**Formation energy, minimum optical phonon frequency and mean nearest-neighbour distance for a set of crystals of space group P4/mmm**

revPBE calculations in SIESTA give the formation energy, minimum optical phonon frequency and mean nearest-neighbour distance of the 9 crystals of space group P4/mmm listed here.

```json
[
  {"crystal": "CsHg4As3", "formation energy (eV/atom)": -0.25, "min. optical phonon at Γ (cm⁻¹)": 19, "mean nearest-neighbour distance (Å)": 2.927},
  {"crystal": "CsCd4As3", "formation energy (eV/atom)": -0.29, "min. optical phonon at Γ (cm⁻¹)": 38, "mean nearest-neighbour distance (Å)": 2.923},
  {"crystal": "ReWO6", "formation energy (eV/atom)": -1.89, "min. optical phonon at Γ (cm⁻¹)": 30, "mean nearest-neighbour distance (Å)": 1.893},
  {"crystal": "Al2NiRh", "formation energy (eV/atom)": -0.86, "min. optical phonon at Γ (cm⁻¹)": 156, "mean nearest-neighbour distance (Å)": 2.548},
  {"crystal": "ZnNiRu2", "formation energy (eV/atom)": 0.13, "min. optical phonon at Γ (cm⁻¹)": 118, "mean nearest-neighbour distance (Å)": 2.620},
  {"crystal": "TaCrC2", "formation energy (eV/atom)": -0.27, "min. optical phonon at Γ (cm⁻¹)": 159, "mean nearest-neighbour distance (Å)": 2.179},
  {"crystal": "Ba2TiPbO6", "formation energy (eV/atom)": -2.37, "min. optical phonon at Γ (cm⁻¹)": -370, "mean nearest-neighbour distance (Å)": 2.222},
  {"crystal": "HfTaC2", "formation energy (eV/atom)": -0.85, "min. optical phonon at Γ (cm⁻¹)": 154, "mean nearest-neighbour distance (Å)": 2.282},
  {"crystal": "ZrHfN2", "formation energy (eV/atom)": -1.80, "min. optical phonon at Γ (cm⁻¹)": 171, "mean nearest-neighbour distance (Å)": 2.297}
]
```

Of all entries, ZrHfN2 has the highest minimum optical phonon frequency (171 cm⁻¹) and Ba2TiPbO6 the lowest (-370 cm⁻¹). Across this table, minimum optical phonon frequency and formation energy are not clearly related. Imaginary frequencies appear in the table with a negative sign. Each one means that the structure, as given, is not stable.